Calculated surface energy and mean nearest-neighbour distance of films with (10-10) faces

The table below lists the surface energy and mean nearest-neighbour distance of 6 films with (10-10) faces, all calculated with MACE-MPA-0+D3(BJ) in MACE 0.3.16.

| crystal | crystal structure | film | surface energy (J/m²) | mean nearest-neighbour distance (Å) |
|---|---|---|---|---|
| Cs2ScCoBr6(10-10) | P-3m1 | 19.7 Å | 0.19 | 2.86 |
| CdTe(10-10) | wurtzite | 12.1 Å | 0.30 | 2.80 |
| MgZnCdTe3(10-10) | P6_3mc | 3.9 Å | 0.33 | 2.69 |
| ZnTe(10-10) | wurtzite | 3.7 Å | 0.34 | 2.61 |
| ZnO(10-10) | wurtzite | 5.6 Å | 1.12 | 1.90 |
| ScAl2Ga3N6(10-10) | P31m | 14.5 Å | 2.21 | 1.90 |

The mean nearest-neighbour distance and the surface energy tend to move in opposite directions: where the mean nearest-neighbour distance is larger, the surface energy is mostly lower.